## Computed band gaps for selected crystals that contain arsenic

We calculated the band gaps for 17 crystals that contain arsenic with GLLB-SC in GPAW 26.7.0. The results are given in the table. Before these calculations, the crystal structures had been relaxed with PBEsol. The mean atomic mass in the table was not a result of the calculations but followed directly from the formula.

```
crystal            mean atomic mass (u)  band gap (eV)
NaAsF6 (R-3)                      26.49           9.30
KAsF6 (R-3)                       28.50           8.82
LiAsF6 (R-3)                      24.48           8.75
SrAs2O6 (P-31m)                   37.05           6.12
LiAsO3 (R-3c)                     25.97           4.99
AlAs (wurtzite)                   50.95           2.94
K3As (Fm-3m)                      48.05           2.90
NaSrAs (P-62m)                    61.84           2.50
Al4GaAs5 (Imm2)                   55.23           2.49
Mg2AsI (R3m)                      62.61           2.25
AlGa4As5 (I-4)                    68.05           1.37
Al2Ga4SbAs4P (C2)                 65.44           1.22
Al8AsP7 (Cm)                      31.72           1.21
B2SbAs (P-4m2)                    54.58           1.19
MgCd2AsP (P3m1)                   71.00           0.92
AlIn2As3 (P3m1)                   80.23           0.84
GaBAs2 (P-4m2)                    57.59           0.63
```

- Crystals with a larger band gap mostly had a lower mean atomic mass, though the tendency was not strict.
- This did not hold for NaSrAs and Al8AsP7. Although the band gap was larger for NaSrAs (2.50 eV) than for Al8AsP7 (1.21 eV), the mean atomic mass of NaSrAs (61.84 u) was higher than that of Al8AsP7 (31.72 u).
- A useful comparison was that of Al8AsP7 with B2SbAs. Their band gaps of 1.21 eV and 1.19 eV were almost equal, while their mean atomic masses of 31.72 u and 54.58 u were not.